Below are the density, volume per atom and formation energy of 19 crystals of space group P4/nmm, all calculated with MACE-MPA-0 in MACE.

| crystal | density (g/cm³) | volume per atom (Å³) | formation energy (eV/atom) |
|---|---|---|---|
| BaMgGa | 4.044 | 31.66 | -0.318 |
| CsRbHgPdI6 | 4.691 | 45.56 | -0.907 |
| ZrSiS | 4.983 | 16.81 | -1.219 |
| LaClO | 5.385 | 19.57 | -3.332 |
| LaCuSO | 6.088 | 17.08 | -2.131 |
| As2Te2O | 6.123 | 22.84 | -0.154 |
| LaCuSeO | 6.710 | 18.40 | -2.099 |
| SmZnSi | 6.752 | 19.99 | -0.546 |
| GdSeS | 6.819 | 21.78 | -1.706 |
| PdSiGe | 6.854 | 16.73 | 0.014 |
| LaCuSbO | 6.901 | 20.46 | -1.766 |
| LaCuTeO | 7.016 | 20.48 | -1.970 |
| ThPS | 7.708 | 21.19 | -1.563 |
| ThAs2 | 8.748 | 24.16 | -1.044 |
| CeAuSb2 | 9.636 | 25.01 | -0.707 |
| GdAuSb2 | 10.019 | 24.77 | -0.678 |
| ThBiSe | 10.094 | 28.51 | -1.112 |
| ZrAu | 12.053 | 19.85 | -0.509 |
| NbAu | 13.173 | 18.27 | -0.072 |

For these crystals, the formation energy does not follow the density in any obvious way.